Lattice parameter b, lattice parameter a and minimum direct gap for a set of crystals of space group Cmc2_1 that contain selenium

Listed: lattice parameter b, lattice parameter a and minimum direct gap of 7 crystals of space group Cmc2_1 that contain selenium, computed with HSE06 in the unnamed code.

| crystal | b (Å) | a (Å) | minimum direct gap (eV) |
|---|---|---|---|
| Ag2SnTe2Se | 7.7336 | 13.60 | 0.605 |
| CdHg2Se2S | 7.4440 | 12.90 | 0.587 |
| Ag2SnSeS2 | 7.2776 | 12.44 | 1.136 |
| Mg2CdSeS2 | 7.1451 | 12.43 | 3.382 |
| Mg2ZnSe2S | 7.0853 | 12.36 | 3.494 |
| Ag2SiSe3 | 7.3256 | 12.33 | 1.821 |
| Cu2GeSe2S | 6.7159 | 11.67 | 1.122 |

The lattice parameter b ranges from 6.7159 Å for Cu2GeSe2S to 7.7336 Å for Ag2SnTe2Se. A larger lattice parameter a mostly goes with a larger lattice parameter b here. The trend is not followed by Mg2CdSeS2 and Ag2SiSe3. The lattice parameter a of Mg2CdSeS2 is larger (12.43 Å, against 12.33 Å for Ag2SiSe3), while the lattice parameter b of Mg2CdSeS2, at 7.1451 Å, is smaller than the 7.3256 Å of Ag2SiSe3.